### Calculated values of density and mean nearest-neighbour distance across crystals of two elements

Using AM05 as implemented in Quantum ESPRESSO, we computed the density and mean nearest-neighbour distance of 9 crystals of two elements. The table below summarizes these values.

```
crystal    structure  density (g/cm³)  mean nearest-neighbour distance (Å)
AgPt            R-3m           16.256                                2.760
NiTc          P4/mmm           10.784                                2.534
GeSn     zinc blende            5.558                                2.648
Li3Si     Cu3Au type            1.348                                2.772
RuP2            Pnnm            6.355                                2.269
RuAs2           Pnnm            8.390                                2.434
RuSb2           Pnnm            9.104                                2.614
MoB2          P6/mmm            7.579                                1.958
NiPd         WC type           10.756                                2.589
```

The values of the mean nearest-neighbour distance span from 1.958 Å, found for MoB2, to 2.772 Å, found for Li3Si. The density does not follow the mean nearest-neighbour distance in any evident way across this set.